**Mean nearest-neighbour distance, density and effective hole mass of crystals of space group Imm2**

The values in this table are calculated mean nearest-neighbour distance, density and effective hole mass for 12 crystals of space group Imm2, obtained with WC as implemented in SIESTA.

| crystal | mean nearest-neighbour distance (Å) | density (g/cm³) | hole mass (mₑ) |
|---|---|---|---|
| SiGe2SnO8 | 1.86 | 5.8 | 1.35 |
| LaScAl2O6 | 1.96 | 5.4 | 1.09 |
| HfTi2SnO8 | 1.97 | 6.3 | 1.94 |
| ZrTi2SnO8 | 1.97 | 5.2 | 1.92 |
| BaSrPb2O6 | 2.27 | 7.8 | 2.16 |
| Al5AsP4 | 2.39 | 2.6 | 0.44 |
| Ga5As3P2 | 2.40 | 4.8 | 0.13 |
| Al5As4P | 2.43 | 3.4 | 0.30 |
| Al3SbAsP | 2.48 | 3.5 | 0.24 |
| Al3In2As4P | 2.49 | 4.3 | 0.17 |
| Al5Sb4P | 2.56 | 3.9 | 0.30 |
| Cd3Te2Se | 2.70 | 5.8 | 0.14 |

The mean nearest-neighbour distance is largest for Cd3Te2Se (2.70 Å) and smallest for SiGe2SnO8 (1.86 Å). The mean nearest-neighbour distance and the effective hole mass tend to move in opposite directions: a larger mean nearest-neighbour distance usually goes with a smaller effective hole mass. Al5Sb4P and Ga5As3P2 go against this tendency. The mean nearest-neighbour distance of Al5Sb4P is larger (2.56 Å against 2.40 Å), yet its effective hole mass is larger: 0.30 mₑ against 0.13 mₑ. LaScAl2O6 and HfTi2SnO8 have nearly the same mean nearest-neighbour distance, 1.96 Å and 1.97 Å, but clearly different effective hole masses, 1.09 mₑ and 1.94 mₑ.